## Point defects in crystals that contain fluorine: calculated gap between filled and empty levels and maximum atomic spin moment

For 8 point defects in crystals that contain fluorine, the gap between filled and empty levels and maximum atomic spin moment given in the table were obtained from r2SCAN+rVV10 calculations performed with the unnamed plane-wave code. Structural relaxation preceded these calculations and was done with PBEsol.

<table>
<tr><th>crystal</th><th>crystal structure</th><th>defect</th><th>gap between filled and empty levels (eV)</th><th>max. spin moment of an atom (μB)</th></tr>
<tr><td>RbKAl2F8</td><td>Cmmm</td><td>F interstitial, cell of 25 atoms</td><td>1.84</td><td>0.59</td></tr>
<tr><td>KBe2BO3F2</td><td>R32</td><td>B vacancy, cell of 35 atoms</td><td>1.35</td><td>0.80</td></tr>
<tr><td>Fe2TeSO8F2</td><td>C2</td><td>Ni-doped, cell of 28 atoms</td><td>0.92</td><td>3.91</td></tr>
<tr><td>BaSrIClF2</td><td>Pm</td><td>25% Te</td><td>0.81</td><td>0.56</td></tr>
<tr><td>Nb2Ag2N3F3</td><td>C2</td><td>12.5% Co</td><td>0.45</td><td>1.90</td></tr>
<tr><td>NiF2</td><td>P4_2/mnm</td><td>F vacancy, cell of 23 atoms</td><td>0.34</td><td>1.70</td></tr>
<tr><td>MnNiF4</td><td>Cmmm</td><td>Mn vacancy, cell of 23 atoms</td><td>0.08</td><td>4.08</td></tr>
<tr><td>PbClF</td><td>Pmmn</td><td>O-doped, −2% biaxial strain in the (100) plane, cell of 24 atoms</td><td>0.05</td><td>0.43</td></tr>
</table>

The gap between filled and empty levels does not follow the maximum atomic spin moment in any evident way across this set.